We calculated the electron affinity and ionisation energy of 14 films with (001) faces with PBE+D3(BJ), using CP2K, and the results are given below. Structural relaxation had been done separately, with PBEsol.

<table>
<tr><th>crystal</th><th>crystal structure</th><th>film</th><th>electron affinity (eV)</th><th>ionisation energy (eV)</th></tr>
<tr><td>Sr4H7F(001)</td><td>–</td><td>14 Å, F at the surface</td><td>0.99</td><td>4.13</td></tr>
<tr><td>SrH2(001)</td><td>–</td><td>14 Å, H at the surface</td><td>1.18</td><td>4.20</td></tr>
<tr><td>KSbO2(001)</td><td>C2/c</td><td>11.5 Å</td><td>2.55</td><td>4.40</td></tr>
<tr><td>Sr4H7Br(001)</td><td>–</td><td>14 Å, Br at the surface</td><td>2.64</td><td>5.91</td></tr>
<tr><td>Mg3Zn2O5(001)</td><td>Immm</td><td>15.0 Å</td><td>2.91</td><td>4.26</td></tr>
<tr><td>Ge3Sn(001)</td><td>C2/m</td><td>7.2 Å, H-capped</td><td>3.81</td><td>4.88</td></tr>
<tr><td>Al2O3(001)</td><td>C2/m</td><td>10.9 Å</td><td>3.96</td><td>6.78</td></tr>
<tr><td>Sn(001)</td><td>diamond</td><td>13.1 Å, H-capped</td><td>4.05</td><td>4.52</td></tr>
<tr><td>LuGaO3(001)</td><td>C2/m</td><td>17.9 Å</td><td>4.70</td><td>6.40</td></tr>
<tr><td>Cd2P3I(001)</td><td>C2/c</td><td>11.1 Å</td><td>4.85</td><td>4.95</td></tr>
<tr><td>SiGeO4(001)</td><td>P2_1</td><td>21.1 Å</td><td>5.16</td><td>8.03</td></tr>
<tr><td>Ge2SnO6(001)</td><td>C2/c</td><td>5.3 Å</td><td>5.72</td><td>6.97</td></tr>
<tr><td>GeSnO4(001)</td><td>P-42_1m</td><td>6.1 Å</td><td>6.43</td><td>7.81</td></tr>
<tr><td>LiAgF4(001)</td><td>P2_1/c</td><td>4.0 Å</td><td>6.77</td><td>8.45</td></tr>
</table>

On the whole, the ionisation energy rose with the electron affinity, though not in every case. A counterexample was Sn(001) compared with Sr4H7Br(001). Its electron affinity of 4.05 eV exceeded the 2.64 eV of Sr4H7Br(001), but its ionisation energy of 4.52 eV was lower than the 5.91 eV of Sr4H7Br(001). Across the table, the 3 crystals that contain strontium had a mean electron affinity of 1.60 eV, and the others one of 4.63 eV. For electron affinity, the extremes were LiAgF4(001) at 6.77 eV and Sr4H7F(001) at 0.99 eV.